The volume per atom, formation energy, net spin moment per atom and band gap on the k-point mesh of 8 crystals of three elements follow. They were calculated with VASP 6.6.1, using PBE+U. Gaps under 0.1 eV are given as zero.

```
crystal            volume per atom (Å³)  formation energy (eV/atom)  net moment per atom (μB)  gap on the k-point mesh (eV)
Eu4Zn12Pd (Im-3m)                  21.0                      −0.189                       1.7                           0.0
Sr2Mn3F10 (C2/m)                   14.4                      −3.398                       0.0                           3.5
GdTi3F15 (R3m)                     13.5                      −3.807                       0.4                           4.2
GdTiFe11 (Imm2)                    13.1                      −0.068                       1.1                           0.0
Nb2Mn2O7 (Fd-3m)                   12.8                      −2.600                       0.0                           2.0
Mn3Ge2O8 (P2_1/c)                  12.4                      −2.037                       1.0                           1.0
EuB2C (Pbam)                       12.1                      −0.208                       1.8                           0.0
Cr3Ni9O16 (P-4m2)                  10.3                      −1.409                       0.2                           0.0
```

In most cases a larger band gap on the k-point mesh goes with a lower formation energy. This is a tendency, not a law.